## Density of states near the Fermi level and defect formation energy across point defects in crystals that contain germanium

This screening covered 10 point defects in crystals that contain germanium. Their density of states near the Fermi level and defect formation energy were computed with PBEsol in GPAW and are collected in the table.

| crystal | crystal structure | defect | DOS within 0.4 eV of the Fermi level (states/eV per atom) | defect formation energy (eV) |
|---|---|---|---|---|
| Si3GeC2 | C222 | Ge-on-Si antisite (next to 3 C and 1 Ge), cell of 24 atoms | 0.12 | 0.750 |
| Ge | diamond | Cu interstitial, cell of 33 atoms | 0.13 | 1.726 |
| Si2Ge3Sn | P3m1 | Si-on-Ge antisite (next to 4 Si), cell of 24 atoms | 0.10 | 0.037 |
| Si2GeC | Cm | Si vacancy (site 6 of 6), cell of 23 atoms | 0.23 | 1.550 |
| SiGe4Sn | P3m1 | Ge-on-Si antisite, cell of 24 atoms | 0.08 | −0.128 |
| Ti5Ge3 | P6_3/mcm | Ti vacancy (8-fold site), cell of 31 atoms | 0.77 | 2.455 |
| W3Si4Ge2 | Fmm2 | Si vacancy (next to 4 Ge, 1 Si and 5 W), cell of 26 atoms | 0.34 | 2.205 |
| SiGe | Iba2 | Ge interstitial, cell of 33 atoms | 0.26 | 2.273 |
| Ge5Sn3 | P-43m | Sn-on-Ge antisite (next to 1 Ge and 3 Sn), cell of 32 atoms | 0.07 | 0.020 |
| Mo3Ge | Pm-3n | C interstitial, cell of 33 atoms | 0.53 | 4.090 |

Where the defect formation energy is higher, the density of states near the Fermi level is usually higher too. Compare the Cu interstitial in Ge and the Si vacancy in Si2GeC. The defect formation energy of the Cu interstitial in Ge (1.726 eV) is higher than that of the Si vacancy in Si2GeC (1.550 eV), but the density of states near the Fermi level of the Cu interstitial in Ge (0.13 states/eV per atom) is lower than that of the Si vacancy in Si2GeC (0.23 states/eV per atom).